The data set covers 10 crystals with the half-Heusler structure. For each crystal it gives longitudinal speed of sound, static permittivity and minimum optical phonon frequency, calculated with PBEsol using VASP 6.6.1.

```
crystal	longitudinal speed of sound (km/s)	static relative permittivity	min. optical phonon at Γ (cm⁻¹)
LiZnP	6.186	15.2	236
ZrPtSi	5.270	20.1	214
ZrIrSb	4.957	22.0	173
TaRuP	5.481	29.6	222
BaHF	4.192	9.1	187
NbRuAs	5.859	35.9	202
ZrCoSb	5.641	27.1	208
NaSrP	4.686	10.1	165
TiCoP	7.726	28.1	320
TiCoBi	4.674	33.6	207
```

Where the minimum optical phonon frequency is higher, the longitudinal speed of sound is usually higher too. ZrPtSi and NbRuAs run against this tendency. The minimum optical phonon frequency of ZrPtSi is higher, at 214 cm⁻¹ against 202 cm⁻¹. Yet its longitudinal speed of sound is lower, at 5.270 km/s against 5.859 km/s. For the 3 crystals that contain cobalt, the minimum optical phonon frequency averages 245 cm⁻¹. For all others it averages 200 cm⁻¹.